For 16 crystals that contain cobalt, the density, shear modulus, elastic constant C11 and longitudinal speed of sound were calculated with PBEsol using the unnamed code, and the results are collected in the table below.

```
crystal,structure,density (g/cm³),shear modulus (GPa),C11 (GPa),longitudinal speed of sound (km/s)
TiAl5Co,P4/mmm,3.827,79.77,240.5,7.7
KCoF3,cubic perovskite,3.930,31.20,127.0,5.6
CaCoNiSi2,I-4m2,4.849,64.23,197.1,6.5
CoPtCl6,R-3,4.865,26.47,65.6,4.0
TiCo2Si2,I4/mmm,5.913,97.92,297.7,7.4
Nb2CoNi2Si4,P3m1,6.110,56.95,242.3,6.4
CaCoNiGe2,I-4m2,6.342,52.67,169.2,5.2
LiCo2Si,Heusler,6.446,127.29,335.6,7.5
ScCo2,cubic Laves,6.957,61.75,160.6,5.0
AlCoCu,I4mm,7.183,81.02,240.1,6.3
Al2CoRu,P4/mmm,7.225,117.43,323.2,7.1
ZrTiCo2As2,P-4m2,7.453,92.91,297.7,6.3
In2CoNi,P4/mmm,9.759,54.45,180.3,4.7
CoPtSi,half-Heusler,11.577,79.20,377.6,5.3
Co3W,Cu3Au type,13.380,170.07,470.7,6.3
Co2W,cubic Laves,14.367,164.48,499.2,6.1
```

Crystals with a higher shear modulus generally have a higher elastic constant C11 as well, although the trend is not without exceptions. TiCo2Si2 and CoPtSi go against this tendency. TiCo2Si2 has the higher shear modulus (97.92 GPa against 79.20 GPa), yet its elastic constant C11 is lower (297.7 GPa against 377.6 GPa). CaCoNiSi2 and Nb2CoNi2Si4 provide a further counter-example. The shear modulus is higher for CaCoNiSi2 than for Nb2CoNi2Si4, at 64.23 GPa and 56.95 GPa respectively, whereas the elastic constant C11 of CaCoNiSi2 (197.1 GPa) is lower than that of Nb2CoNi2Si4 (242.3 GPa). The highest elastic constant C11 in the table belongs to Co2W, at 499.2 GPa, and the lowest to CoPtCl6, at 65.6 GPa.